This table holds calculated values of the surface energy, work function, band gap and maximum atomic spin moment for 6 films with (11-20) faces. All calculations used PBEsol and were run in Quantum ESPRESSO.

```
crystal         crystal structure   film  surface energy (J/m²)  work function (eV)  band gap (eV)  max. spin moment of an atom (μB)
MnCdTe2(11-20)              P-3m1  8.3 Å                  0.244                4.96          0.000                             4.291
FeSe(11-20)             NiAs type  3.7 Å                  0.416                4.63          0.000                             1.073
MnSiSb2(11-20)               P3m1  4.0 Å                  0.569                4.66          0.000                             4.165
CoNiCu4(11-20)               R-3m  3.8 Å                  1.433                4.74          0.000                             1.780
Ni(11-20)                     hcp  7.3 Å                  2.651                4.59          0.000                             0.814
VC(11-20)                 WC type  9.8 Å                  2.840                3.84          0.000                             0.326
```

In most cases, the crystal with the higher surface energy has the smaller maximum atomic spin moment. An example that does not fit is MnSiSb2(11-20), whose surface energy (0.569 J/m²) is higher than that of FeSe(11-20) (0.416 J/m²), although its maximum atomic spin moment (4.165 μB) is larger than that of FeSe(11-20) (1.073 μB). The highest surface energy belongs to VC(11-20), at 2.840 J/m². The lowest belongs to MnCdTe2(11-20), at 0.244 J/m².